Using VASP with rSCAN, we calculated the lattice parameter a and minimum direct gap of 6 crystals of space group R3m that contain antimony, and the results are collected in the table. The mean atomic mass needs no calculation beyond the formula itself.

```json
[
  {"crystal": "Al2GaInSb4", "mean atomic mass (u)": 91, "a (Å)": 4.43, "minimum direct gap (eV)": 0.357},
  {"crystal": "GaAlSb2", "mean atomic mass (u)": 85, "a (Å)": 4.36, "minimum direct gap (eV)": 0.620},
  {"crystal": "InAlSb2", "mean atomic mass (u)": 96, "a (Å)": 4.50, "minimum direct gap (eV)": 0.802},
  {"crystal": "AlSbAsN", "mean atomic mass (u)": 59, "a (Å)": 4.07, "minimum direct gap (eV)": 1.019},
  {"crystal": "Al3InSb4", "mean atomic mass (u)": 85, "a (Å)": 4.44, "minimum direct gap (eV)": 1.159},
  {"crystal": "B2SbAs", "mean atomic mass (u)": 55, "a (Å)": 3.56, "minimum direct gap (eV)": 1.275}
]
```

In general, a higher mean atomic mass goes with a larger lattice parameter a in this table. Al2GaInSb4 and Al3InSb4 run against this tendency: Al2GaInSb4 has the higher mean atomic mass of the two (91 u against 85 u), yet its lattice parameter a is smaller (4.43 Å against 4.44 Å). Values of lattice parameter a range from 3.56 Å for B2SbAs up to 4.50 Å for InAlSb2. Mean lattice parameter a: 4.46 Å for the 3 crystals that contain indium, 4.00 Å for the others.